# Crystals of space group P3m1 and their calculated formation energy, mean nearest-neighbour distance and net spin moment per atom

We computed the formation energy, mean nearest-neighbour distance and net spin moment per atom of 7 crystals of space group P3m1 with PBE in GPAW. The values are listed below.

| crystal | formation energy (eV/atom) | mean nearest-neighbour distance (Å) | net moment per atom (μB) |
|---|---|---|---|
| Ni2Cu3Ir | 0.08 | 2.55 | 0.2 |
| MnZn4S5 | −0.75 | 2.36 | 0.5 |
| NiPt | −0.01 | 2.57 | 0.5 |
| Co2NiRh | 0.05 | 2.50 | 1.2 |
| MnZnS2 | −0.64 | 2.39 | 1.2 |
| MnZnSO | −0.93 | 2.11 | 1.2 |
| Fe2NiPt | 0.02 | 2.56 | 1.6 |

The mean nearest-neighbour distance is largest for NiPt (2.57 Å) and smallest for MnZnSO (2.11 Å). In most cases, a higher formation energy goes together with a larger mean nearest-neighbour distance. A comparison of Ni2Cu3Ir with NiPt runs against this tendency: Ni2Cu3Ir has a higher formation energy (0.08 eV/atom against −0.01 eV/atom), and yet its mean nearest-neighbour distance, 2.55 Å, is smaller than the 2.57 Å of NiPt.